### Transverse speed of sound and shear modulus of crystals of space group R3m

Calculations with PBEsol in the unnamed code provide the transverse speed of sound and shear modulus of the 9 crystals of space group R3m shown in the table below.

| crystal | transverse speed of sound (km/s) | shear modulus (GPa) |
|---|---|---|
| MgZnO2 | 3.2 | 42.43 |
| Zr2AuRhSn2 | 2.5 | 60.64 |
| TaWC | 2.5 | 97.43 |
| LiCSN | 1.9 | 4.98 |
| Li3TaSe3S | 1.3 | 5.69 |
| Zn5Hg2Te6S | 1.8 | 19.60 |
| Ga4BSb2As3 | 2.7 | 40.74 |
| AlIn3Sb3As | 2.0 | 22.37 |
| CuAgSn | 1.5 | 21.47 |

The transverse speed of sound is highest for MgZnO2, at 3.2 km/s, and lowest for Li3TaSe3S, at 1.3 km/s. Crystals with a higher transverse speed of sound tend, on the whole, to have a higher shear modulus as well. MgZnO2 departs from this tendency. Its transverse speed of sound is higher than that of TaWC (3.2 km/s against 2.5 km/s), yet its shear modulus is lower (42.43 GPa against 97.43 GPa). Of the crystals in the table, 3 contain sulfur. Their mean transverse speed of sound is 1.7 km/s, while that of the remaining crystals is 2.4 km/s.